Here we look at 9 films with (010) faces. Their electron affinity, band gap and ionisation energy, given in the table, come from calculations with PBE0@PBE carried out in GPAW. The calculations were done on structures relaxed beforehand with a separate method, PBEsol.

```
crystal           crystal structure    film  electron affinity (eV)  band gap (eV)  ionisation energy (eV)
Al4AsP3(010)                     Cm   7.8 Å                     3.8          2.670                   6.469
Ga3InP4(010)                     Cm   9.8 Å                     3.7          2.300                   6.048
Ta2O5(010)                     Pmmn  19.5 Å                     3.7          3.535                   7.197
AlGaIn2As3P(010)                 Cm   8.2 Å                     3.4          2.439                   5.864
Zn2Cd2TeSe3(010)                 Cm   8.4 Å                     3.3          3.141                   6.478
Mg2SnO4(010)                   Pbam   9.8 Å                     2.9          5.449                   8.373
BaCl2(010)                     Pnma   4.7 Å                     1.3          7.930                   9.229
Cs2Te(010)                     Pnma   8.6 Å                     1.2          2.815                   4.020
CaH2(010)                      Pnma   3.5 Å                     0.8          5.318                   6.146
```

The ionisation energy is highest for BaCl2(010), at 9.229 eV, and lowest for Cs2Te(010), at 4.020 eV. Broadly speaking, the crystals with a larger band gap are also those with a higher ionisation energy, though the link is a tendency rather than a rule. Cs2Te(010) and Ga3InP4(010) go against this tendency. Cs2Te(010) has the larger band gap (2.815 eV against 2.300 eV), yet its ionisation energy is lower: 4.020 eV against 6.048 eV.